## Calculated values of maximum shift of a host atom and outward shift of the neighbours, silicon vacancies

Below are the maximum shift of a host atom and outward shift of the neighbours of 11 silicon vacancies. All values come from LDA calculations run in the unnamed code.

```
crystal     crystal structure                                                            defect  max. shift of a host atom (Å)  mean outward shift of neighbours (Å)
CeIr2Si2               P4/nmm                        Si vacancy (4-fold site), cell of 29 atoms                          0.186                                -0.176
LaNiSi                 I4_1md                                      Si vacancy, cell of 29 atoms                          0.253                                 0.243
Si2Ge                      Cm                        Si vacancy (site 3 of 8), cell of 23 atoms                          0.344                                -0.174
Si4GeSn3                P-43m                                      Si vacancy, cell of 31 atoms                          0.372                                -0.320
Si11Sn                     R3                        Si vacancy (site 7 of 7), cell of 23 atoms                          0.296                                -0.084
SiO2                 P4_2/mnm                                      Si vacancy, cell of 23 atoms                          0.132                                 0.103
Si5GeN8                   I-4                        Si vacancy (site 2 of 2), cell of 55 atoms                          0.266                                 0.201
CoPd2RuSi8               P2/m  Si vacancy (next to 2 Co, 1 Pd, 1 Ru and 6 Si), cell of 23 atoms                          0.161                                -0.008
SiSn2C                    R3m                                      Si vacancy, cell of 27 atoms                          0.472                                -0.105
Si2Pb3C                 I-4m2                                      Si vacancy, cell of 29 atoms                          0.479                                -0.395
Si3Ge4Sn                 P3m1                        Si vacancy (site 3 of 3), cell of 31 atoms                          0.523                                -0.256
```

Across the table, the Si vacancy in Si3Ge4Sn is at the top end of the maximum shift of a host atom range with 0.523 Å, and the Si vacancy in SiO2 is at the bottom end with 0.132 Å. Crystals with a larger maximum shift of a host atom tend to have a smaller outward shift of the neighbours, though not without exception. The tendency does not hold for the Si vacancy in Si11Sn and the Si vacancy in CeIr2Si2. Although the Si vacancy in Si11Sn has a larger maximum shift of a host atom (0.296 Å against 0.186 Å), its outward shift of the neighbours is larger (-0.084 Å against -0.176 Å). A further case concerns the Si vacancy in LaNiSi and the Si vacancy in SiO2. Here the Si vacancy in LaNiSi has the larger maximum shift of a host atom, 0.253 Å against 0.132 Å for the Si vacancy in SiO2, and its outward shift of the neighbours (0.243 Å) is still larger than that of the Si vacancy in SiO2 (0.103 Å). The Si vacancy in SiSn2C and the Si vacancy in Si2Pb3C have nearly the same maximum shift of a host atom (0.472 Å and 0.479 Å) but clearly different outward shift of the neighbours (-0.105 Å and -0.395 Å).